## Volume per atom, density, effective electron mass and minimum direct gap of crystals of two elements

For 13 crystals of two elements, the volume per atom, density, effective electron mass and minimum direct gap were calculated with AM05, using SIESTA 5.4.2, and are listed in the table.

```json
[
  {"crystal": "SiO2", "structure": "rutile", "volume per atom (Å³)": 7.904, "density (g/cm³)": 4.208, "electron mass (mₑ)": 0.470, "minimum direct gap (eV)": 5.20},
  {"crystal": "CO2", "structure": "P6_222", "volume per atom (Å³)": 8.162, "density (g/cm³)": 2.985, "electron mass (mₑ)": 1.156, "minimum direct gap (eV)": 6.12},
  {"crystal": "Al2O3", "structure": "C2/m", "volume per atom (Å³)": 9.485, "density (g/cm³)": 3.570, "electron mass (mₑ)": 0.377, "minimum direct gap (eV)": 4.74},
  {"crystal": "HfO2", "structure": "rutile", "volume per atom (Å³)": 12.397, "density (g/cm³)": 9.398, "electron mass (mₑ)": 0.714, "minimum direct gap (eV)": 3.83},
  {"crystal": "SiO2", "structure": "P6_222", "volume per atom (Å³)": 13.820, "density (g/cm³)": 2.406, "electron mass (mₑ)": 0.731, "minimum direct gap (eV)": 5.87},
  {"crystal": "WO3", "structure": "P6/mmm", "volume per atom (Å³)": 15.084, "density (g/cm³)": 6.380, "electron mass (mₑ)": 0.231, "minimum direct gap (eV)": 1.25},
  {"crystal": "GeO2", "structure": "P6_222", "volume per atom (Å³)": 16.584, "density (g/cm³)": 3.492, "electron mass (mₑ)": 0.407, "minimum direct gap (eV)": 2.82},
  {"crystal": "TiO2", "structure": "P6_222", "volume per atom (Å³)": 19.687, "density (g/cm³)": 2.245, "electron mass (mₑ)": 1.138, "minimum direct gap (eV)": 3.48},
  {"crystal": "SnO2", "structure": "P6_222", "volume per atom (Å³)": 22.759, "density (g/cm³)": 3.665, "electron mass (mₑ)": 0.396, "minimum direct gap (eV)": 1.71},
  {"crystal": "NaS", "structure": "P-62m", "volume per atom (Å³)": 22.956, "density (g/cm³)": 1.991, "electron mass (mₑ)": 0.374, "minimum direct gap (eV)": 1.64},
  {"crystal": "Au2Se", "structure": "Pn-3m", "volume per atom (Å³)": 29.322, "density (g/cm³)": 8.927, "electron mass (mₑ)": 0.293, "minimum direct gap (eV)": 1.72},
  {"crystal": "Na2Te", "structure": "antifluorite", "volume per atom (Å³)": 32.437, "density (g/cm³)": 2.962, "electron mass (mₑ)": 0.219, "minimum direct gap (eV)": 2.14},
  {"crystal": "Na2Se", "structure": "Pn-3m", "volume per atom (Å³)": 41.199, "density (g/cm³)": 1.679, "electron mass (mₑ)": 0.312, "minimum direct gap (eV)": 1.61}
]
```

Crystals with a larger effective electron mass tend to have a larger minimum direct gap as well. The trend does not hold for TiO2 and SiO2 (rutile). Although TiO2 has a larger effective electron mass (1.138 mₑ versus 0.470 mₑ), its minimum direct gap is smaller, at 3.48 eV compared with 5.20 eV. NaS and Na2Te also run against the tendency: NaS has the larger effective electron mass (0.374 mₑ against 0.219 mₑ), yet its minimum direct gap is smaller (1.64 eV against 2.14 eV). The effective electron mass ranges from 0.219 mₑ for Na2Te to 1.156 mₑ for CO2. The mean effective electron mass is 0.624 mₑ among the 9 crystals that contain oxygen and 0.299 mₑ among those that do not.